This table collects the calculated ionisation energy and electron affinity of 9 films that contain carbon. All values come from HSE06@PBE calculations carried out in GPAW 26.7.0. Before these calculations, the crystal structures were relaxed with PBEsol.

```
crystal	crystal structure	film	ionisation energy (eV)	electron affinity (eV)
RbC2N3(010)	Pbcm	9.8 Å	6.960	1.4
Ge2SnC3(010)	Imm2	5.0 Å, H-capped	4.941	1.5
PbCO3(010)	Pnma	5.2 Å	7.885	2.4
CaC2(010)	C2/c	6.1 Å	5.776	2.6
ZrSiC2(10-10)	P6_3mc	8.5 Å	3.445	2.7
HfC(110)	zinc blende	7.1 Å	3.727	2.7
Pb3C3S2O7(010)	–	8 Å, S at the surface	6.286	3.0
Al2CS(11-20)	P3m1	8.6 Å	5.224	3.0
BC2N(110)	P222_1	5.1 Å	6.313	3.8
```

Of the crystals listed, BC2N(110) has the largest electron affinity (3.8 eV) and RbC2N3(010) the smallest electron affinity (1.4 eV). In this table the electron affinity and the ionisation energy show no clear relation.